Values of change in volume per atom, distance to the site's neighbours and maximum atomic spin moment calculated for point defects in crystals that contain oxygen

The table lists the change in volume per atom, distance to the site's neighbours and maximum atomic spin moment of 19 point defects in crystals that contain oxygen, calculated with PBEsol in the unnamed plane-wave code.

| crystal | crystal structure | defect | change in volume (%) | mean distance to neighbours (Å) | max. spin moment of an atom (μB) |
|---|---|---|---|---|---|
| CrBO3 | R-3c | Fe-doped, cell of 40 atoms | -1.010 | 1.9444 | 2.41 |
| NiMoO4 | P2/c | Cr-doped, cell of 24 atoms | -0.074 | 1.9514 | 2.33 |
| Ta2O5 | Cmmm | Fe-doped, cell of 28 atoms | -3.072 | 1.8625 | 1.98 |
| ZrO2 | P2_1/c | 6.25% Ru | -0.418 | 2.1294 | 1.18 |
| Li2NbOsO6 | R-3 | Te-doped, cell of 40 atoms | 0.108 | 1.9342 | 0.96 |
| MgVO3 | Cmcm | N-doped, cell of 40 atoms | 0.014 | 1.5961 | 0.75 |
| ZrHfTi2O8 | Cmm2 | 12.5% V | -0.352 | 1.9475 | 0.75 |
| HfTiO4 | P2_1/m | N-doped, cell of 24 atoms | 0.144 | 2.1167 | 0.53 |
| Y2Ti2O7 | Fd-3m | N-doped, cell of 44 atoms | 0.515 | 1.9454 | 0.50 |
| SiO2 | P4_12_12 | 25% Nb | 21.674 | 1.8979 | 0.40 |
| TiSiGeSnO8 | Imm2 | P-doped, cell of 36 atoms | 4.745 | 2.2767 | 0.35 |
| KSrCO3F | P-6m2 | N-doped, cell of 42 atoms | 0.576 | 1.3107 | 0.33 |
| LaVO4 | P2_1/c | P-doped, cell of 24 atoms | 5.466 | 1.7726 | 0.30 |
| SiGeN2O | P2_1 | B-doped, cell of 30 atoms | -2.484 | 1.5489 | 0.22 |
| MgGaInO4 | R3m | Cd-doped, cell of 28 atoms | 0.613 | 2.2599 | 0.15 |
| ZrTiPb2O6 | Pmm2 | In-doped, cell of 40 atoms | -0.107 | 2.6394 | 0.15 |
| SnSiO4 | C222_1 | Ga-doped, cell of 24 atoms | -0.720 | 1.8284 | 0.12 |
| Ba3SiO5 | I4/mcm | B-doped, cell of 72 atoms | -1.095 | 1.5149 | 0.08 |
| In2Ge2O7 | Fd-3m | Ga-doped, cell of 44 atoms | 0.620 | 1.9655 | 0.07 |

At the top of the maximum atomic spin moment scale stands Fe-doped CrBO3 with 2.41 μB, at the bottom Ga-doped In2Ge2O7 with 0.07 μB. The maximum atomic spin moment and the change in volume per atom show no clear relation in this table.